# Results for crystals of space group I4_1/amd that contain oxygen: formation energy, band gap and refractive index

Calculations with r2SCAN+D3(BJ) in the unnamed plane-wave code give the formation energy, band gap and refractive index of 12 crystals of space group I4_1/amd that contain oxygen. The table collects the results.

<table>
<tr><th>crystal</th><th>formation energy (eV/atom)</th><th>band gap (eV)</th><th>long-wavelength refractive index</th></tr>
<tr><td>ThSiO4</td><td>−3.6591</td><td>5.64</td><td>1.873</td></tr>
<tr><td>HfSiO4</td><td>−3.4881</td><td>6.03</td><td>1.925</td></tr>
<tr><td>ThGeO4</td><td>−3.0447</td><td>4.73</td><td>1.930</td></tr>
<tr><td>ZrSiO4</td><td>−3.4609</td><td>5.28</td><td>1.968</td></tr>
<tr><td>HfGeO4</td><td>−2.8414</td><td>5.10</td><td>1.998</td></tr>
<tr><td>BSbO4</td><td>−1.8409</td><td>2.51</td><td>2.029</td></tr>
<tr><td>ZrO2</td><td>−3.7128</td><td>4.50</td><td>2.030</td></tr>
<tr><td>ZrGeO4</td><td>−2.8153</td><td>5.16</td><td>2.039</td></tr>
<tr><td>TaBO4</td><td>−2.9552</td><td>4.08</td><td>2.185</td></tr>
<tr><td>PaYO4</td><td>−4.0651</td><td>3.25</td><td>2.238</td></tr>
<tr><td>NbBO4</td><td>−2.8212</td><td>3.15</td><td>2.335</td></tr>
<tr><td>TiO2</td><td>−3.3425</td><td>2.52</td><td>2.451</td></tr>
</table>

The refractive index and the band gap tend to move in opposite directions. Where the refractive index is higher, the band gap is mostly smaller. Compare TaBO4 and BSbO4. The refractive index of TaBO4 is higher, at 2.185 against 2.029. Yet its band gap is larger: 4.08 eV against 2.51 eV. Another exception appears when ZrGeO4 is compared with ThGeO4. ZrGeO4 has a higher refractive index (2.039 against 1.930). Its band gap is still larger (5.16 eV against 4.73 eV). The refractive index reaches its maximum for TiO2 and its minimum for ThSiO4. The two values are 2.451 and 1.873.